This table collects density, mean nearest-neighbour distance and formation energy for 11 crystals of space group R-3m, all obtained from PBEsol calculations in Quantum ESPRESSO 7.5.

| crystal | density (g/cm³) | mean nearest-neighbour distance (Å) | formation energy (eV/atom) |
|---|---|---|---|
| RuWN2 | 13.348 | 2.140 | 0.290 |
| ZrHf4N5 | 12.689 | 2.243 | -1.963 |
| Hg4Sb | 12.665 | 3.030 | 0.071 |
| CdAgO2 | 8.309 | 2.316 | -0.464 |
| ZnPbSe2 | 7.809 | 2.765 | -0.441 |
| TlBiS2 | 7.580 | 2.905 | -0.434 |
| GaInO2 | 7.100 | 2.065 | -1.519 |
| ZrVN2 | 7.000 | 2.134 | -1.516 |
| Al2Co2Ag | 6.973 | 2.502 | -0.016 |
| FeO | 6.454 | 2.114 | -0.940 |
| K4NiPt | 3.230 | 3.214 | 0.481 |

Of all entries, K4NiPt has the highest formation energy (0.481 eV/atom). The lowest belongs to ZrHf4N5 (-1.963 eV/atom). Crystals with a higher formation energy mostly have a larger mean nearest-neighbour distance as well. One exception is RuWN2 against ZnPbSe2: RuWN2 has the higher formation energy (0.290 eV/atom against -0.441 eV/atom), yet its mean nearest-neighbour distance is smaller (2.140 Å against 2.765 Å). The comparison of FeO with ZrHf4N5 gives another exception. The values of formation energy are -0.940 eV/atom for FeO and -1.963 eV/atom for ZrHf4N5, and those of mean nearest-neighbour distance are 2.114 Å and 2.243 Å. The formation energy of FeO is thus higher, while its mean nearest-neighbour distance is smaller.